### Crystals that contain vanadium: degrees of spin polarisation near the Fermi level

Calculated degrees of spin polarisation near the Fermi level are given for 10 crystals that contain vanadium. The calculations used PBE and were run in ABINIT 10.8.3. Unlike the other columns, the mean atomic mass is obtained from the formula and not computed.

| crystal | mean atomic mass (u) | degree of spin polarisation (%) |
|---|---|---|
| LiVC2O6 (R32) | 17.8 | 100.00 |
| VCrCl2F6 (Fm-3m) | 28.8 | 99.92 |
| VN (zinc blende) | 32.5 | 64.02 |
| VMoCl2F6 (Fm-3m) | 33.2 | 99.13 |
| Sr2TiVO6 (P4/mmm) | 37.0 | 72.52 |
| HfVO4 (I-4m2) | 48.9 | 99.81 |
| VFe (CsCl type) | 53.4 | 56.70 |
| V3CdN (Pm-3m) | 55.8 | 8.56 |
| VWSi4 (Amm2) | 57.9 | 9.18 |
| HfVC (P3m1) | 80.5 | 12.64 |

Of the crystals listed, LiVC2O6 has the highest degree of spin polarisation near the Fermi level, at 100.00 %, and V3CdN the lowest, at 8.56 %. In general, the mean atomic mass is lower where the degree of spin polarisation near the Fermi level is higher. The relation is a tendency, not a rule. A counterexample is HfVO4 against VN: its degree of spin polarisation near the Fermi level is higher (99.81 % against 64.02 %), but its mean atomic mass of 48.9 u is higher than the 32.5 u of VN.